This table holds mean nearest-neighbour distance and minimum direct gap of 17 sheets that contain antimony. None of it is measured. I calculated everything with PBEsol in Quantum ESPRESSO.

| crystal | mean nearest-neighbour distance (Å) | minimum direct gap (eV) |
|---|---|---|
| GeBiSbTe4 | 2.97 | 0.6 |
| BiSbSe3 | 2.80 | 1.0 |
| BiSb3Te5Se | 2.95 | 0.9 |
| BiSbTe3 | 3.01 | 1.0 |
| Ge3Sb2O9 | 1.78 | 4.1 |
| SbAsTe2S | 2.78 | 0.9 |
| GeSb2S4 | 2.63 | 0.4 |
| BSb | 2.14 | 0.3 |
| GaSbTe2S | 2.74 | 0.8 |
| BiSbTe2S | 2.91 | 1.2 |
| ScSbS3 | 2.58 | 1.6 |
| ScSb3Te5Se | 2.88 | 1.1 |
| InSbS3 | 2.63 | 1.4 |
| GaSb3Te5Se | 2.83 | 0.6 |
| PbSb2Te4 | 3.06 | 1.0 |
| SbAsS3 | 2.59 | 1.1 |
| InSbTe2S | 2.83 | 0.9 |

The minimum direct gap ranges from 0.3 eV for BSb to 4.1 eV for Ge3Sb2O9. I find no clear relation between the mean nearest-neighbour distance and the minimum direct gap in this table.